Here we compare 18 crystals that contain nitrogen by their minimum optical phonon frequency, formation energy, bulk modulus and elastic constant C11. Every value comes from a PET-OMat-S calculation in UPET 0.3.1.

| crystal | min. optical phonon at Γ (cm⁻¹) | formation energy (eV/atom) | bulk modulus (GPa) | C11 (GPa) |
|---|---|---|---|---|
| ZnBeGe2N4 (I-4) | 190.7 | −0.4308 | 173 | 271 |
| LuSc3N (Pm-3m) | 138.8 | −0.5639 | 75 | 90 |
| ScAl2GaN4 (P4/mmm) | 128.2 | −1.0348 | 214 | 437 |
| GdYN2 (P-6m2) | 117.0 | −1.6212 | 124 | 162 |
| ZrW5N6 (P-31m) | 112.7 | −0.4622 | 348 | 567 |
| HfTiNbN3 (P3m1) | 112.4 | −1.5119 | 264 | 414 |
| Al4GaN5 (R3m) | 111.9 | −1.2557 | 186 | 381 |
| HfTa2N3 (P-3m1) | 89.9 | −1.2064 | 288 | 394 |
| ZrNb4AlN6 (P3m1) | 79.6 | −1.0903 | 263 | 381 |
| TiCrMoN3 (P3m1) | 71.7 | −0.7997 | 253 | 386 |
| ZrTa2Nb2N5 (R-3m) | 67.9 | −1.1039 | 282 | 393 |
| Zr3Hf2NbN6 (P3m1) | 61.2 | −1.6454 | 247 | 458 |
| Nb2VCN2 (I4/mmm) | 59.9 | −0.8008 | 262 | 484 |
| HfTa2CrN4 (P3m1) | 50.3 | −0.8272 | 198 | 262 |
| Hf4Cr2CN (P-3m1) | 39.5 | −0.4634 | 160 | 276 |
| Sc3Al2GaN6 (P3m1) | 39.4 | −1.3489 | 154 | 250 |
| Zr5C2N3 (P-6m2) | 38.6 | −0.9220 | 200 | 337 |
| TiMo3N4 (Pm-3m) | −376.6 | −0.5256 | 262 | 503 |

No crystal here has an elastic constant C11 above that of ZrW5N6, 567 GPa, and none falls below that of LuSc3N, 90 GPa. Crystals with a higher elastic constant C11 mostly have a higher bulk modulus as well. Compare ScAl2GaN4 with ZrNb4AlN6. The elastic constant C11 is higher for ScAl2GaN4, 437 GPa against 381 GPa, and still the bulk modulus of ScAl2GaN4 is lower: 214 GPa against 263 GPa. Among the crystals, 3 contain scandium. Their mean elastic constant C11 is 259 GPa, against 378 GPa for all the others. Negative numbers in the phonon column do not describe real vibrations. They represent imaginary frequencies, which reveal that the structure is unstable in this form.